The values of layer spacing, effective hole mass, effective electron mass and mean nearest-neighbour distance in this table are calculated, not measured. They come from PBE+D3(BJ) runs in VASP 6.6.1 for 10 sheets that contain zirconium.

| crystal | form | layer spacing (Å) | hole mass (mₑ) | electron mass (mₑ) | mean nearest-neighbour distance (Å) |
|---|---|---|---|---|---|
| ZrSnSe3S | 2 layers | 6.082 | 0.29 | 0.58 | 2.6213 |
| ZrSeS | 5 layers | 5.894 | 0.22 | 0.44 | 2.5996 |
| Zr3HfSe8 | 2 layers | 7.797 | 0.17 | 0.33 | 2.5957 |
| ZrS2 | 2 layers | 5.745 | 0.27 | 0.49 | 2.5595 |
| ZrHf3S8 | 2 layers | 5.777 | 0.26 | 0.42 | 2.5388 |
| ZrHf2TiS8 | 2 layers | 5.727 | 0.23 | 0.52 | 2.4926 |
| ZrHfN2Cl2 | 2 layers | 9.201 | 1.93 | 0.62 | 2.3258 |
| ZrHf3N4Cl4 | 2 layers | 9.201 | 2.35 | 0.63 | 2.3180 |
| ZrTiN2Cl2 | 2 layers | 7.970 | 0.32 | 0.33 | 2.2106 |
| ZrMo2O8 | 2 layers | 6.038 | 5.29 | 0.64 | 1.7908 |

The effective hole mass is largest for ZrMo2O8, with 5.29 mₑ. It is smallest for Zr3HfSe8, with 0.17 mₑ. Sorting by effective hole mass roughly sorts by effective electron mass in the same direction. The match is not exact. ZrTiN2Cl2 has a larger effective hole mass than ZrHf2TiS8, at 0.32 mₑ against 0.23 mₑ. Yet its effective electron mass is smaller, at 0.33 mₑ against 0.52 mₑ. The 5 crystals that contain sulfur have a mean effective hole mass of 0.25 mₑ. The others have a mean of 2.01 mₑ.